Given: the work function, mean nearest-neighbour distance and surface energy of 9 films with (100) faces, as calculated with PBE in GPAW 26.7.0.

```
crystal        crystal structure    film  work function (eV)  mean nearest-neighbour distance (Å)  surface energy (J/m²)
CoAsP(100)                  P2_1   5.2 Å                4.69                               2.2107                    0.9
VReSi4(100)                 C2/m  15.4 Å                4.48                               2.5365                    2.3
ZrAl3(100)                I4/mmm  10.0 Å                4.25                               2.8375                    1.7
TiGe2(100)                  Fddd   6.3 Å                4.03                               2.5692                    1.5
TaNbC2(100)                 C2/m  11.1 Å                3.97                               2.1793                    3.2
LaCu2Ge2(100)             I4/mmm   6.4 Å                3.91                               2.5955                    1.3
CaBe2Ge2(100)             P4/nmm   4.0 Å                3.79                               2.4063                    0.9
Zr3Si2(100)               P4/mbm  10.7 Å                3.54                               2.6354                    2.2
HfSi(100)                   Pnma   6.9 Å                2.90                               2.5474                    2.4
```

Sorting by mean nearest-neighbour distance does not sort the crystals by work function in any clear way. The mean nearest-neighbour distance ranges from 2.1793 Å for TaNbC2(100) to 2.8375 Å for ZrAl3(100). The mean nearest-neighbour distance of TiGe2(100), 2.5692 Å, is close to that of HfSi(100), 2.5474 Å. The work function is not: 4.03 eV for TiGe2(100), 2.90 eV for HfSi(100).